**Films with (010) faces: computed work function and density of states near the Fermi level**

Below you find the work function and density of states near the Fermi level for 13 films with (010) faces. The numbers are calculated values. We used vdW-DF-cx in SIESTA. The structures used here come from an earlier relaxation with PBEsol.

| crystal | crystal structure | film | work function (eV) | DOS within 0.2 eV of the Fermi level (states/eV per atom) |
|---|---|---|---|---|
| Ti2Nb5Mn3(010) | – | 11 Å, Ti at the surface | 4.3 | 1.07 |
| PdPtSi2(010) | P2_1/m | 5.3 Å | 4.7 | 0.39 |
| HfTiSi2(010) | Pmc2_1 | 10.2 Å | 3.7 | 0.68 |
| Fe5CoNi2(010) | Cmm2 | 9.6 Å | 4.7 | 1.09 |
| Pd5PtGe3(010) | Amm2 | 11.5 Å | 4.6 | 0.29 |
| TaV2MoC4(010) | C2/m | 4.5 Å | 4.2 | 0.68 |
| TiTaSi2(010) | P-6m2 | 8.7 Å | 3.3 | 0.68 |
| Si2Ge2SnC(010) | Imm2 | 5.8 Å | 4.8 | 0.35 |
| TaW2Mo3(010) | Cmm2 | 4.5 Å | 4.3 | 1.07 |
| Al4RuMo(010) | Cmmm | 4.2 Å | 3.2 | 0.16 |
| Nb5Mn3Cr2(010) | – | 11 Å, Cr at the surface | 4.3 | 1.09 |
| TiPdSi2(010) | P2_1/m | 3.5 Å | 4.4 | 0.75 |
| NbVS4(010) | Cmmm | 8.3 Å | 5.4 | 0.67 |

Among the crystals that contain niobium, 3 in all, the mean density of states near the Fermi level is 0.94 states/eV per atom. Among the others it is 0.61 states/eV per atom. The work function and the density of states near the Fermi level do not follow each other in any clear way in this set.